Calculated net spin moments per atom of crystals of space group Amm2

Listed below are the net spin moments per atom of 14 crystals of space group Amm2. The numbers come from calculations with r2SCAN as the method and the unnamed code as the code. Structural relaxation was not part of these runs. It had been done before, with PBEsol. The mean atomic mass is given for reference and is obtained from the formula alone.

```
crystal      net moment per atom (μB)  mean atomic mass (u)
MnFe3Co4B4                      1.171                    42
Mn5Fe3Pt8                       2.041                   125
Cs3VCr2F12                      0.444                    43
Fe2SbAs                         0.966                    77
KZr2FeO6                        0.500                    37
Sr2VSbO6                        0.075                    44
RbZr2FeO6                       0.500                    42
Cs3Mn2CrF12                     0.611                    44
Fe3CoCuPd                       1.766                    66
Fe3CoNiPd                       1.875                    65
TiVFeO5                         0.000                    29
Fe3NiSi2                        1.065                    47
Fe3Ni5Pt8                       1.053                   126
Mg14VGa                         0.221                    29
```

Of all crystals in the table, Mn5Fe3Pt8 has the largest net spin moment per atom, at 2.041 μB, and TiVFeO5 the smallest, at 0.000 μB. Crystals with a higher mean atomic mass tend to have a larger net spin moment per atom as well. Fe3Ni5Pt8 and Fe3CoNiPd go against this tendency: Fe3Ni5Pt8 has the higher mean atomic mass (126 u against 65 u), yet its net spin moment per atom is smaller, 1.053 μB against 1.875 μB.

Not all of the crystals here are known to be makeable. Some exist only on paper, and the calculations do not settle the question.